Below are 10 point defects in crystals that contain germanium with their distance to the site's neighbours and change in volume per atom, each calculated with PET-MAD-S 1.6 using UPET 0.3.1.

| crystal | crystal structure | defect | mean distance to neighbours (Å) | change in volume (%) |
|---|---|---|---|---|
| Ge9Sn | R3m | Ga-doped, cell of 30 atoms | 2.46 | -0.31 |
| Si8Ge7C | Amm2 | 7.14% Sb | 2.54 | 1.57 |
| Si3Ge4C | Pm | 6.25% Sb | 2.56 | 1.71 |
| MoSiGe | Pmn2_1 | 25% W | 2.63 | 0.05 |
| W3Si5Ge | Fmm2 | Al-doped, cell of 27 atoms | 2.65 | 0.54 |
| W5Si8Ge2 | I4mm | 10% Nb | 2.66 | 0.74 |
| Cr3Ge | Pm-3n | 16.7% V | 2.67 | 2.54 |
| Ti2Si3Ge | C222 | 5.56% Ga | 2.71 | 0.73 |
| Ni6Pt2Si7Ge | Pm | 16.7% Al | 2.72 | 6.15 |
| GeSn2Te2Se | P3m1 | 12.5% In | 3.20 | -1.04 |

The distance to the site's neighbours ranges from 2.46 Å for Ga-doped Ge9Sn to 3.20 Å for GeSn2Te2Se with 12.5% In. The distance to the site's neighbours does not follow the change in volume per atom in any clear way here.